## Computed band gap, formation energy and mean nearest-neighbour distance of selected crystals of space group Cmc2_1

Calculations with HSE06 in the unnamed plane-wave code provide the band gap, formation energy and mean nearest-neighbour distance of the 18 crystals of space group Cmc2_1 compiled below.

| crystal | band gap (eV) | formation energy (eV/atom) | mean nearest-neighbour distance (Å) |
|---|---|---|---|
| Ge2Sb2O | 0.5 | -0.2395 | 2.15 |
| Ag2SnTe2Se | 0.6 | -0.2446 | 2.69 |
| Ag2SnSeS2 | 1.1 | -0.3266 | 2.47 |
| Ag2SiSe3 | 1.6 | -0.3629 | 2.38 |
| Cu2GeSe2S | 1.1 | -0.3637 | 2.31 |
| TaZn2N3 | 3.6 | -0.5779 | 1.96 |
| Cu2SiS3 | 2.5 | -0.5839 | 2.17 |
| Ge2N2O | 4.4 | -0.5900 | 1.78 |
| ZrHf2AlN | 0.0 | -1.0405 | 2.37 |
| Sr2MgSb2 | 1.4 | -1.0701 | 3.05 |
| Zn2GaNO2 | 2.6 | -1.1989 | 1.92 |
| Ba2MgAs2 | 1.5 | -1.2130 | 2.93 |
| Mg2ZnSe2S | 3.5 | -1.2692 | 2.43 |
| Mg2CdSeS2 | 3.4 | -1.2820 | 2.49 |
| NbBiO4 | 3.7 | -2.1177 | 2.00 |
| ScTaO4 | 5.1 | -3.2085 | 1.95 |
| MgZrTiO5 | 5.1 | -3.2478 | 1.94 |
| BaMgF4 | 9.2 | -3.8659 | 2.08 |

- The data show a tendency for the band gap to be smaller in crystals whose formation energy is higher.
- TaZn2N3 and Ba2MgAs2 depart from this tendency. TaZn2N3 has the higher formation energy (-0.5779 eV/atom against -1.2130 eV/atom), yet its band gap (3.6 eV) is larger than that of Ba2MgAs2 (1.5 eV).
- A similar departure occurs for Ag2SiSe3 and ZrHf2AlN. Although Ag2SiSe3 has the higher formation energy (-0.3629 eV/atom, compared with -1.0405 eV/atom for ZrHf2AlN), the band gap of Ag2SiSe3 is larger, at 1.6 eV against 0.0 eV.
- The lowest formation energy in the table is that of BaMgF4 (-3.8659 eV/atom), and the highest formation energy is that of Ge2Sb2O (-0.2395 eV/atom).
- Separating the 3 crystals that contain silver from the others gives mean formation energy values of -0.3114 eV/atom and -1.4579 eV/atom, respectively.